## Table of band gaps for crystals of three elements

Calculations with HISS in the unnamed plane-wave code gave the band gaps of 13 crystals of three elements, which are collected in this table. All crystals were taken in structures that had already been relaxed with HSE06. Unlike the other columns, the mean atomic mass followed directly from the chemical formula.

```
crystal,structure,band gap (eV),mean atomic mass (u)
SnPb6S7,R-3m,0.80,113.3
Mg2Hg3Te5,I-4m2,1.33,128.8
MgZn2P2,P-3m1,1.49,43.4
GaBiO3,Pcca,3.75,65.3
CuScO2,R-3m,4.29,35.1
ZnMoO4,P2/c,4.41,37.6
Sr2SnO4,Cmce,5.66,51.1
MgZrO3,Imma,5.68,32.7
CaMoO4,I4_1/a,5.79,33.3
SrZrO3,Imma,5.99,45.4
Ca2Ge3O8,C2/m,6.12,32.8
MgGeO3,R-3,7.17,29.0
SrGeF6,Fm-3m,9.90,34.3
```

The band gap ranged from 0.80 eV for SnPb6S7 to 9.90 eV for SrGeF6. In most cases, a higher mean atomic mass went with a smaller band gap. One counterexample was SrZrO3, whose mean atomic mass of 45.4 u was higher than that of CuScO2, at 35.1 u. Its band gap, 5.99 eV, was nevertheless larger than the 4.29 eV found for CuScO2. In the comparison of SrGeF6 with MgZrO3, the tendency was broken as well. The mean atomic mass of SrGeF6 was higher than that of MgZrO3 (34.3 u against 32.7 u), but its band gap was larger (9.90 eV against 5.68 eV). Averaged over the 3 crystals that contain germanium, the band gap was 7.73 eV. For the rest it was 3.92 eV.